The table below holds 12 crystals of space group P6_3mc. Its columns give the volume per atom and band gap. The values come from calculations with vdW-DF-cx in SIESTA 5.4.2.

```json
[
  {"crystal": "ZrTeSe", "volume per atom (Å³)": 27.757, "band gap (eV)": 0.0},
  {"crystal": "WTeSe", "volume per atom (Å³)": 22.728, "band gap (eV)": 0.7},
  {"crystal": "CdS", "volume per atom (Å³)": 24.798, "band gap (eV)": 1.2},
  {"crystal": "SnSeS", "volume per atom (Å³)": 24.389, "band gap (eV)": 0.4},
  {"crystal": "WSeS", "volume per atom (Å³)": 19.146, "band gap (eV)": 0.9},
  {"crystal": "MgS", "volume per atom (Å³)": 23.416, "band gap (eV)": 3.4},
  {"crystal": "H4NF", "volume per atom (Å³)": 10.037, "band gap (eV)": 6.4},
  {"crystal": "ZnS", "volume per atom (Å³)": 19.431, "band gap (eV)": 2.4},
  {"crystal": "GaInBiI", "volume per atom (Å³)": 36.802, "band gap (eV)": 0.0},
  {"crystal": "ZrSeS", "volume per atom (Å³)": 23.842, "band gap (eV)": 0.5},
  {"crystal": "SnTeSe", "volume per atom (Å³)": 28.537, "band gap (eV)": 0.0},
  {"crystal": "HfSiC2", "volume per atom (Å³)": 13.218, "band gap (eV)": 1.0}
]
```

Look at the volume per atom and the band gap side by side. Where the volume per atom is larger, the band gap is mostly smaller. Compare CdS with WTeSe. The volume per atom of CdS is larger, 24.798 Å³ against 22.728 Å³. But the band gap of CdS is larger, 1.2 eV against 0.7 eV. We see the same break with MgS and WSeS. For MgS, the volume per atom is 23.416 Å³. For WSeS, it is 19.146 Å³. So MgS has the larger volume per atom of the two. Still, its band gap is larger: 3.4 eV for MgS and 0.9 eV for WSeS. The volume per atom of MgS is 23.416 Å³, and that of ZrSeS is 23.842 Å³. These are close. The band gap is not: 3.4 eV for MgS, 0.5 eV for ZrSeS. Consider the 6 crystals that contain selenium. Their band gap averages 0.4 eV. For all other crystals, the average is 2.4 eV.